# Results for crystals of space group Pm that contain oxygen: band gaps

The table lists band gaps for 16 crystals of space group Pm that contain oxygen, calculated with GLLB-SC in GPAW 26.7.0. The calculations start from structures that had previously been relaxed with PBEsol. The mean atomic mass is not a result of the calculations, but follows directly from the chemical formula.

| crystal | band gap (eV) | mean atomic mass (u) |
|---|---|---|
| WSiO5 | 4.307 | 42 |
| BaTiO3 | 3.850 | 47 |
| CdPbS2O6 | 4.351 | 48 |
| Ta3SbO10 | 4.175 | 59 |
| Zn2AlGa2InO8 | 3.491 | 39 |
| Al3GaO6 | 6.005 | 25 |
| BaTi2PbO6 | 3.394 | 54 |
| ZrHf2TiO8 | 5.150 | 52 |
| K2TaNbO6 | 4.112 | 45 |
| TaNb2VO10 | 3.051 | 41 |
| TiWO5 | 2.850 | 45 |
| Cs2PNO6 | 6.060 | 41 |
| HfTiGe2O8 | 5.960 | 42 |
| WSnO5 | 1.860 | 55 |
| KNbO3 | 4.099 | 36 |
| Ta3NbO10 | 4.308 | 57 |

In band gap, the table spans from WSnO5, at 1.860 eV, up to Cs2PNO6, at 6.060 eV. In this table, band gap and mean atomic mass show no clear relation to each other. The 3 crystals that contain tungsten have a mean band gap of 3.006 eV, compared with 4.462 eV for the others.